Band gap and ionisation energy of films that contain selenium

This section looks at 9 films that contain selenium. For each of them, the band gap and ionisation energy were calculated with r2SCAN, using VASP. A separate method, LDA, was used to relax the crystal structures before these calculations were made.

\begin{tabular}{lrrrr}
\hline
crystal & crystal structure & film & band gap (eV) & ionisation energy (eV) \\
\hline
PbSe(110) & rock salt & 19.2 Å & 0.3 & 4.43 \\
Hg2TeSe(11-20) & P3m1 & 8.8 Å & 1.1 & 5.34 \\
Bi2Se3(100) & Pnma & 17.5 Å & 1.2 & 5.39 \\
LiBSe2(11-20) & P3m1 & 8.8 Å & 1.6 & 4.65 \\
CdSe(10-10) & – & 11 Å, Se at the surface & 1.6 & 5.85 \\
Pb5SeS4(110) & I4/mmm & 5.9 Å & 1.7 & 4.34 \\
BiSeI(010) & Pnma & 8.4 Å & 2.0 & 6.09 \\
K2Se(111) & antifluorite & 17.2 Å & 2.6 & 3.48 \\
Mg2SeS(11-20) & R3m & 18.2 Å & 3.6 & 6.52 \\
\hline
\end{tabular}

Among these crystals, the ionisation energy is highest for Mg2SeS(11-20) (6.52 eV) and lowest for K2Se(111) (3.48 eV). Knowing the ionisation energy of a crystal here does not say much about its band gap.